Calculated electron affinity, minimum direct gap and ionisation energy across films that contain silicon

The values of electron affinity, minimum direct gap and ionisation energy in the table come from HSE06@PBE calculations in GPAW on 11 films that contain silicon. The structures come from a prior relaxation with PBEsol.

```
crystal       crystal structure                              film  electron affinity (eV)  minimum direct gap (eV)  ionisation energy (eV)
Si5Sn(010)                 Imm2                  17.8 Å, H-capped                     3.5                     1.13                   4.598
Si2Ge2F(010)                  –  13 Å, H-capped, F at the surface                     6.1                     1.15                   7.004
SiGe2(11-20)               P3m1                   5.9 Å, H-capped                     2.9                     2.14                   5.053
Si2GeN4(100)             P2_1/m                            13.5 Å                     5.1                     3.21                   7.764
Si3N4(0001)              P6_3/m                             5.8 Å                     3.3                     3.73                   7.075
Si2CN4(010)              P2_1/m                             5.5 Å                     3.1                     3.89                   6.947
SiGeN2O(001)               P2_1                            14.4 Å                     3.2                     4.49                   7.461
SnSiO4(010)                  Pc                             5.3 Å                     5.1                     4.65                   9.639
Si2N2O(110)              Cmc2_1                            18.8 Å                     2.4                     5.49                   7.714
SiO2(101)                rutile                            11.3 Å                     2.6                     5.77                   8.387
Y2Si2O7(010)             P2_1/c                            16.2 Å                     1.9                     5.97                   7.877
```

Y2Si2O7(010) shows the largest minimum direct gap in the table (5.97 eV), while Si5Sn(010) shows the smallest (1.13 eV). A higher ionisation energy tends to go with a larger minimum direct gap in this set. One exception involves Si2GeN4(100) and Si2CN4(010). The ionisation energy of Si2GeN4(100) is higher (7.764 eV against 6.947 eV), but its minimum direct gap is smaller (3.21 eV against 3.89 eV). Another exception involves SnSiO4(010) and Y2Si2O7(010). Although the ionisation energy of SnSiO4(010) is higher (9.639 eV against 7.877 eV), the minimum direct gap of SnSiO4(010) is smaller than that of Y2Si2O7(010) (4.65 eV against 5.97 eV). The mean minimum direct gap reaches 5.27 eV among the 5 crystals that contain oxygen and 2.54 eV among the rest.